**The formation energy and density of crystals of space group R-3m**

Calculations with PET-OMAD-S in UPET yield the formation energy and density of the 10 crystals of space group R-3m in the table.

```
crystal  formation energy (eV/atom)  density (g/cm³)
Si4Sn                         0.110              3.4
Pd5Pt3                       -0.041             15.8
ZrTiN2                       -1.923              6.6
CsBiTe2                      -0.607              6.2
Rb3Y2P3                      -0.443              2.6
B6P                          -0.280              2.6
LiBiTe2                      -0.515              6.9
InAg                         -0.001              9.3
ZnAlGa                        0.047              5.1
CsYS2                        -1.918              4.3
```

In this table, the formation energy and the density show no clear connection. The formation energy ranges from -1.923 eV/atom for ZrTiN2 to 0.110 eV/atom for Si4Sn.